Here I report calculated density and effective electron mass for 12 crystals that contain potassium. All values come from PBE calculations carried out in VASP.

```
crystal              density (g/cm³)  electron mass (mₑ)
K3ICl2 (P-6m2)                  2.36                0.44
K3TlCl4 (Pm-3m)                 2.91                0.52
K2HgSiSe4 (I-4)                 4.11                0.31
KSiSn2P3 (Pmc2_1)               3.45                0.46
RbKSeBr6 (P4_2/mmc)             3.63                0.41
K2Li2GeSe4 (Fddd)               3.23                0.25
KTlCl2 (P-3m1)                  3.88                0.47
K2ClF (P4/mmm)                  2.02                0.51
K5SrCaP3 (I-4m2)                2.08                0.19
K3IBr2 (P-3m1)                  2.76                0.38
KAgIBr (R3m)                    4.34                0.28
K2Hg3Ge2Se8 (C2)                5.07                0.31
```

Sorting the crystals by effective electron mass reveals no clear pattern in the density. The 4 crystals that contain selenium have a mean density of 4.01 g/cm³, against 2.98 g/cm³ for the rest.